For this exercise we calculated the band gaps of 18 crystals of four elements with LDA, using Quantum ESPRESSO 7.5, and collected the results in the table. The crystal structures had been relaxed with PBEsol before these calculations. Unlike the other values, the mean atomic mass needs no calculation beyond the formula.

| crystal | structure | band gap (eV) | mean atomic mass (u) |
|---|---|---|---|
| Sr2NiMoO6 | Fm-3m | 0.30 | 43 |
| ZrHf2Cr2N5 | R3m | 0.00 | 62 |
| Al2GaB3N6 | P31m | 3.89 | 20 |
| CaZrAl2O6 | P4/mmm | 1.75 | 28 |
| Al4Co2NiIr | P4/mmm | 0.00 | 60 |
| PdIrSiGe | Pmn2_1 | 0.00 | 100 |
| BaCaZr2O6 | Imm2 | 3.68 | 46 |
| HfTi2NbO8 | C2/m | 0.00 | 41 |
| ScHfW2Mo2 | Imm2 | 0.00 | 131 |
| YAl4BN6 | P3m1 | 2.03 | 24 |
| K2NaScF6 | Fm-3m | 6.64 | 26 |
| YSc2Al3N6 | P2/m | 0.64 | 29 |
| Ta2NbCN2 | Amm2 | 0.00 | 82 |
| Sr2Li2TeC | Pmn2_1 | 0.60 | 55 |
| LiGa2AgTe4 | I-4 | 0.92 | 96 |
| Cs2LiInI6 | P4/mmm | 0.00 | 115 |
| ScAl2In3N6 | Cm | 1.14 | 44 |
| Y2Hf3PC4 | R3m | 0.00 | 79 |

In most cases, the crystal with the larger band gap has the lower mean atomic mass. A counterexample is found in LiGa2AgTe4 and HfTi2NbO8: 0.92 eV against 0.00 eV in band gap, so LiGa2AgTe4 has the larger band gap, but 96 u against 41 u in mean atomic mass, so its mean atomic mass is higher.